Calculated formation energy and band gap of crystals of space group P2/c

The table covers 9 crystals of space group P2/c. Each row gives formation energy and band gap as calculated with PBE, using CP2K 2026.2.

```
crystal      formation energy (eV/atom)  band gap (eV)
HfTiSi4                         -0.5238            0.0
HfWSi4                          -0.3452            0.0
SnPbP2                           0.0333            0.0
ZnSnO3                          -1.2472            0.0
Mg3Sn3Se2S4                     -0.8232            0.8
CaMgZnN2                        -0.5958            1.3
VInO4                           -1.9295            1.6
NbInO4                          -2.1963            3.1
TaInO4                          -2.3890            3.5
```

With one element going down a group (VInO4 1.6 eV, NbInO4 3.1 eV, TaInO4 3.5 eV), the band gap rises step by step. As a rule, though not a strict one, a crystal with a higher formation energy has a smaller band gap.

CaMgZnN2 and ZnSnO3 go against this: CaMgZnN2 has the higher formation energy (-0.5958 eV/atom against -1.2472 eV/atom), yet its band gap is larger, 1.3 eV against 0.0 eV. The mean band gap is 2.7 eV among the crystals that contain indium (there are 3) and 0.4 eV among the others.

Keep in mind that PBE tends to give smaller band gaps than measurements do.